Results for crystals of space group I-4 that contain phosphorus: band gaps

For 7 crystals of space group I-4 that contain phosphorus I calculated the band gaps with WC, using GPAW, and the following table sets out the results. Before these calculations, the structures had been relaxed with another method, namely r2SCAN. One column differs from the others: the mean atomic mass is given by the formula, not by the calculations.

| crystal | band gap (eV) | mean atomic mass (u) |
|---|---|---|
| Al4InSb4P | 1.2 | 74 |
| SrCdSn2P4 | 0.2 | 70 |
| CaCdSn2P4 | 0.7 | 64 |
| AlPSe4 | 1.3 | 62 |
| MgCdSn2P4 | 0.8 | 62 |
| AlPS4 | 2.4 | 31 |
| AlPO4 | 6.3 | 20 |

The band gap ranges from 0.2 eV for SrCdSn2P4 up to 6.3 eV for AlPO4. As a rough rule, the larger the band gap, the lower the mean atomic mass, with some exceptions. I would point to Al4InSb4P and CaCdSn2P4 as a case that goes against this. Although Al4InSb4P has the larger band gap (1.2 eV, compared with 0.7 eV), its mean atomic mass (74 u) is higher than that of CaCdSn2P4 (64 u). I find a fall in band gap at each step of AlPO4 6.3 eV, AlPS4 2.4 eV, AlPSe4 1.3 eV, where one element is replaced by the one below it in the group. The 3 crystals that contain cadmium have a mean band gap of 0.6 eV, the others one of 2.8 eV.